Here are the calculated transverse speed of sound, Poisson's ratio and density of 13 crystals that contain sulfur. Method: PET-OMAD-S+D3(BJ), run in UPET.

| crystal | transverse speed of sound (km/s) | Poisson's ratio | density (g/cm³) |
|---|---|---|---|
| Sr2SeS (P4/mmm) | 2.685 | 0.241 | 4.4 |
| SrS (rock salt) | 2.984 | 0.248 | 3.9 |
| Sr4SeS3 (Pm-3m) | 2.834 | 0.250 | 4.1 |
| Ir2SbAsS2 (P2_1) | 3.002 | 0.262 | 10.7 |
| Zn6TeSe3S2 (C2) | 2.316 | 0.319 | 5.3 |
| Zn5TeSeS3 (Imm2) | 2.438 | 0.319 | 5.0 |
| Zn6Se5S (Cm) | 2.317 | 0.319 | 5.4 |
| Mg3Zn4CdS8 (Pm) | 2.471 | 0.358 | 3.6 |
| ZnCd2S3 (Imm2) | 2.068 | 0.365 | 4.8 |
| Mg3Zn2Cd3S8 (Pm) | 2.208 | 0.372 | 3.8 |
| Cd3TeSeS (Pmm2) | 1.563 | 0.382 | 5.7 |
| Mg6TeSe3S2 (P3m1) | 1.982 | 0.384 | 3.2 |
| Cd2Hg2Te3S (Pm) | 1.296 | 0.388 | 7.0 |

- Of all crystals here, Ir2SbAsS2 has the highest transverse speed of sound (3.002 km/s) and Cd2Hg2Te3S the lowest transverse speed of sound (1.296 km/s).
- A higher Poisson's ratio tends to go with a lower transverse speed of sound.
- Ir2SbAsS2 and Sr2SeS break the trend. With 0.262, the Poisson's ratio of Ir2SbAsS2 is higher than the 0.241 of Sr2SeS. The transverse speed of sound of Ir2SbAsS2 is higher, though: 3.002 km/s against 2.685 km/s.
- Mg3Zn4CdS8 and Zn6TeSe3S2 are also an exception. Mg3Zn4CdS8 has the higher Poisson's ratio (0.358 against 0.319), but its transverse speed of sound is higher: 2.471 km/s against 2.316 km/s.
- Mg6TeSe3S2 and Cd2Hg2Te3S match closely in Poisson's ratio, at 0.384 and 0.388. In transverse speed of sound they differ clearly, at 1.982 km/s and 1.296 km/s.
- The mean transverse speed of sound is 2.834 km/s for the 3 crystals that contain strontium and 2.166 km/s for the rest.

These results say nothing about whether all the crystals can be made. Some exist only in calculations.